**Maximum shift of a host atom and defect formation energy across a set of lithium interstitials**

Below are the maximum shift of a host atom and defect formation energy of 10 lithium interstitials. All values were calculated with MACE-MPA-0+D3(BJ) using MACE.

```
crystal   crystal structure                                                                       defect  max. shift of a host atom (Å)  defect formation energy (eV)
LiH                    R-3m   Li interstitial, −2.4% biaxial strain in the (111) plane, cell of 55 atoms                          0.399                          2.84
Cd6TeS5                P3m1                                            Li interstitial, cell of 37 atoms                          0.183                         -0.91
MgZnO2                 R-3m  Li interstitial, −1.6% biaxial strain in the (0001) plane, cell of 29 atoms                          0.337                          1.58
Sc3InN4                R-3m                                            Li interstitial, cell of 33 atoms                          0.281                          2.30
GaSe                  P-6m2                                            Li interstitial, cell of 33 atoms                          0.114                         -1.41
MgCl2             CdI2 type                                            Li interstitial, cell of 28 atoms                          0.193                         -1.26
MgBr2             CdI2 type  Li interstitial, −0.5% biaxial strain in the (0001) plane, cell of 28 atoms                          0.150                         -0.76
HfS2              CdI2 type    Li interstitial, −1% biaxial strain in the (0001) plane, cell of 28 atoms                          0.236                         -2.09
Cs2SiAs2               Ibam                                            Li interstitial, cell of 31 atoms                          0.461                          0.40
Ga4Se3S                P3m1                                            Li interstitial, cell of 33 atoms                          0.082                         -1.45
```

Where the defect formation energy is higher, the maximum shift of a host atom is usually larger too. The Li interstitial in MgBr2 and the Li interstitial in HfS2 go against this. The defect formation energy of the Li interstitial in MgBr2 is higher (-0.76 eV versus -2.09 eV), but its maximum shift of a host atom, 0.150 Å, is smaller than the 0.236 Å of the Li interstitial in HfS2. The same happens with the Li interstitial in Sc3InN4 and the Li interstitial in Cs2SiAs2. At 2.30 eV, the Li interstitial in Sc3InN4 has the higher defect formation energy (0.40 eV for the Li interstitial in Cs2SiAs2), and still its maximum shift of a host atom of 0.281 Å is smaller than the 0.461 Å found for the Li interstitial in Cs2SiAs2. If we take only the 3 crystals that contain sulfur, their mean maximum shift of a host atom is 0.167 Å, while the rest of the table averages 0.276 Å. We treat the defects as neutral, with energies given for exchange of atoms with the pure elements.